Crystals that contain magnesium: volume per atom and elastic constant C12

What follows is a table of 11 crystals that contain magnesium, each given with its volume per atom and elastic constant C12. None of these figures was measured: they come from calculations with PBE, carried out in VASP.

\begin{tabular}{lrr}
\hline
crystal & volume per atom (Å³) & C12 (GPa) \\
\hline
MgPtSb (half-Heusler) & 21.35 & 68.81 \\
MgTi (CsCl type) & 18.93 & 66.26 \\
Na4MgTe2Br2 (I4/mmm) & 28.05 & 20.99 \\
Mg7V (Fm-3m) & 21.61 & 38.51 \\
Mg2Zn2HgTe5 (R3m) & 32.92 & 26.20 \\
MgPbTeSe (R3m) & 28.16 & 30.09 \\
Mg2MnIn (Heusler) & 20.10 & 47.29 \\
Sr2MgBiO6 (Fm-3m) & 14.11 & 58.42 \\
MgTiB2O6 (R-3) & 9.38 & 93.47 \\
MgGa2P2 (P6\_3/mmc) & 19.69 & 37.45 \\
MgCd2Te3 (I-4m2) & 35.65 & 19.64 \\
\hline
\end{tabular}

The spread in volume per atom is bounded by MgTiB2O6, at 9.38 Å³, and MgCd2Te3, at 35.65 Å³. Broadly speaking, elastic constant C12 and volume per atom move in opposite directions in this table. The trend fails for MgPtSb against Sr2MgBiO6: MgPtSb leads in elastic constant C12 (68.81 GPa against 58.42 GPa), but its volume per atom is larger (21.35 Å³ against 14.11 Å³). For the 4 members of the table that contain tellurium, the mean volume per atom comes to 31.20 Å³. The other crystals reach a mean of 17.88 Å³.